## Calculated minimum direct gap, electron affinity and ionisation energy for films that contain scandium

Here are the minimum direct gap, electron affinity and ionisation energy for 17 films that contain scandium. All values were calculated with PBE, using CP2K 2026.2. The structures used here come from an earlier relaxation with PBEsol, not with the method used for these values.

```
crystal	crystal structure	film	minimum direct gap (eV)	electron affinity (eV)	ionisation energy (eV)
YSc4N5(100)	C2/m	18.6 Å	0.29	3.6	3.8
Y2Sc3N5(100)	–	10 Å, Y at the surface	0.38	2.8	3.1
ScN(001)	rock salt	6.7 Å	0.15	3.4	3.5
Sc2GaN3(10-10)	P-3m1	5.4 Å	2.14	3.2	5.2
LiScTe4(001)	P2_1/c	10.4 Å	0.59	4.4	4.9
CuScO2(10-10)	R-3m	5.5 Å	1.02	4.4	5.2
Sc3AlN4(11-20)	R-3m	7.8 Å	0.27	3.1	3.3
YSc4InN6(110)	–	9 Å, In at the surface	0.46	3.7	4.2
ScInPN(11-20)	R3m	7.5 Å	1.33	3.7	5.0
Y2ScGaN4(11-20)	R3m	6.6 Å	1.37	2.0	3.3
YScInN3(110)	I4mm	9.4 Å	0.89	2.8	3.7
ScInN2(100)	C2/m	13.7 Å	2.00	2.6	4.2
Y2ScInN4(11-20)	R-3m	8.4 Å	0.60	2.7	3.3
Sc2GeTe2Se2(100)	Imm2	5.6 Å	1.14	4.1	4.7
Sc2Sb2Te5Se(010)	Cm	8.0 Å	0.33	4.4	4.8
YSc2InN4(100)	I-4m2	9.3 Å	1.02	2.7	3.7
ScInSe3(11-20)	P6_3/mmc	4.3 Å	1.48	4.2	5.7
```

If you separate the 12 crystals that contain nitrogen from the others, the mean electron affinity comes to 3.0 eV for them and 4.3 eV for the rest. Looking down the columns, the crystals with the larger electron affinity usually also have the higher ionisation energy. Sc3AlN4(11-20) and ScInN2(100) go against this. The electron affinity of Sc3AlN4(11-20) is larger (3.1 eV against 2.6 eV), but its ionisation energy is lower than that of ScInN2(100) (3.3 eV against 4.2 eV).